**Table of band gaps for crystals of space group Cm**

Here 7 crystals of space group Cm are listed with band gaps. These values were calculated in GPAW with local orbitals with LDA. The crystal structures had been relaxed beforehand with PBEsol. The column of mean atomic mass needs no calculation. The formula fixes it.

```
crystal,mean atomic mass (u),band gap (eV)
SiGeN2O,28.9,3.8
CdSiO3,37.7,0.7
HfCdO3,67.8,2.1
ZnCd3SeS3,72.2,0.8
Cd4TeSe3,101.8,0.2
Cd2TeSe,107.8,0.3
Cd4Te3Se,113.9,0.3
```

The band gap ranges from 0.2 eV for Cd4TeSe3 to 3.8 eV for SiGeN2O. In most pairs of crystals, the one with the larger band gap has the lower mean atomic mass. One exception is Cd4Te3Se. Its band gap of 0.3 eV exceeds the 0.2 eV of Cd4TeSe3. Its mean atomic mass, 113.9 u, is nevertheless higher than the 101.8 u of Cd4TeSe3. In the table, 4 crystals contain selenium. Their mean band gap is 0.4 eV, against 2.2 eV for the rest.